For 17 crystals that contain aluminium, the table reports the density, minimum direct gap and mean nearest-neighbour distance as calculated with AM05 in VASP 6.6.1. The mean atomic mass does not come from the calculations. It follows from the formula.

```
crystal     structure  mean atomic mass (u)  density (g/cm³)  minimum direct gap (eV)  mean nearest-neighbour distance (Å)
Al4SbP3         P-43m                    40            2.974                    0.486                                 2.43
Al4C3            R-3m                    21            2.978                    1.898                                 1.96
ScAlN2          P-4m2                    25            3.369                    2.872                                 1.97
Zn2AlCuS4       I-42m                    44            3.862                    1.770                                 2.29
Sc3Al2N5         R-3m                    26            4.283                    1.420                                 2.14
GaAlAs2          P3m1                    62            4.471                    0.727                                 2.46
AlGa2As3        I-4m2                    65            4.733                    0.859                                 2.46
GaAlN2          P-4m2                    31            4.748                    2.879                                 1.91
Y2Sc3AlN6          Cm                    35            4.883                    0.396                                 2.15
LaYAl2O6         Imm2                    38            5.982                    4.148                                 1.98
Sc2AlIn2N5       R-3m                    42            6.199                    1.896                                 2.22
LuScAl2O6       I-42m                    37            6.463                    3.078                                 1.92
HfAl2SnO6      P4/mmm                    45            7.445                    2.179                                 1.97
LaLuAl2O6       I-42m                    46            7.496                    3.865                                 1.98
AlBiO3            R3c                    57            8.541                    2.997                                 1.97
AlPb2SbO6      P4/mmm                    66            9.018                    1.058                                 2.09
Al3GaOs2           C2                    89           10.664                    0.951                                 2.57
```

A larger minimum direct gap generally goes along with a smaller mean nearest-neighbour distance in this table, although the trend is not strict. One exception involves LaYAl2O6 and Al4C3. The minimum direct gap of LaYAl2O6 (4.148 eV) exceeds that of Al4C3 (1.898 eV), while its mean nearest-neighbour distance (1.98 Å) is larger than that of Al4C3 (1.96 Å). A further exception involves Al3GaOs2 and Y2Sc3AlN6: Al3GaOs2 has the larger minimum direct gap (0.951 eV against 0.396 eV), yet its mean nearest-neighbour distance of 2.57 Å is larger than the 2.15 Å of Y2Sc3AlN6. A mean minimum direct gap of 2.887 eV holds for the 6 crystals that contain oxygen, against 1.469 eV for the rest.